Calculations with VASP 6.6.1 at the SCAN level supply the formation energy, density and mean nearest-neighbour distance of the 8 crystals that contain germanium assembled in the table. Mean atomic masses are included for reference and follow from the formulas rather than from any calculation.

```
crystal     structure  formation energy (eV/atom)  density (g/cm³)  mean atomic mass (u)  mean nearest-neighbour distance (Å)
GeTe        rock salt                      −0.037              6.3                   100                                 2.97
Ge2Sn2Se3S       R-3m                      −0.259              5.7                    81                                 2.85
Ge4Se3S          Pmmm                      −0.180              5.4                    70                                 2.76
Ge9Sn             R3m                       0.032              5.3                    77                                 2.48
Si5Ge           I-4m2                       0.011              2.9                    36                                 2.36
Si4Ge3C         P-43m                       0.222              3.9                    43                                 2.15
ZrGe2SnO8        Cmmm                      −2.276              6.1                    40                                 1.93
HfGeO4         P2_1/c                      −2.801              8.1                    53                                 1.92
```

In most of these crystals a larger mean nearest-neighbour distance is matched by a higher mean atomic mass, although this holds as a tendency rather than a rule. A counterexample is provided by Si5Ge, whose mean nearest-neighbour distance is larger than that of HfGeO4 (2.36 Å against 1.92 Å) while its mean atomic mass is lower (36 u against 53 u). The largest mean nearest-neighbour distance in the set belongs to GeTe (2.97 Å), and the smallest to HfGeO4 (1.92 Å).